# Computed lattice parameter b, effective electron mass and lattice parameter a of crystals of space group Pm

This table records the calculated lattice parameter b, effective electron mass and lattice parameter a for 6 crystals of space group Pm. All calculations were done with PBE+D3 in CP2K 2026.2.

```
crystal         b (Å)  electron mass (mₑ)   a (Å)
Al3GaSb2As2    4.2128               0.084  7.2835
Bi4Sb4Te5SeS6  4.1638               0.183  7.2172
Bi2Sb2TeSe2S3  4.0964               0.203  7.0925
Zn2Cd2SeS3     4.0059               0.124  6.6806
Al4Sb2AsP      4.1676               0.328  5.8610
Ga3AlN4        3.1857               0.201  5.1872
```

Of the crystals in the table, Al3GaSb2As2 had the largest lattice parameter b, at 4.2128 Å, and Ga3AlN4 the smallest lattice parameter b, at 3.1857 Å. The lattice parameter a and the lattice parameter b mostly rose together: crystals with a larger lattice parameter a generally showed a larger lattice parameter b. Bi2Sb2TeSe2S3 did not follow this tendency. Its lattice parameter a was larger than that of Al4Sb2AsP (7.0925 Å against 5.8610 Å), yet its lattice parameter b was smaller, at 4.0964 Å against 4.1676 Å.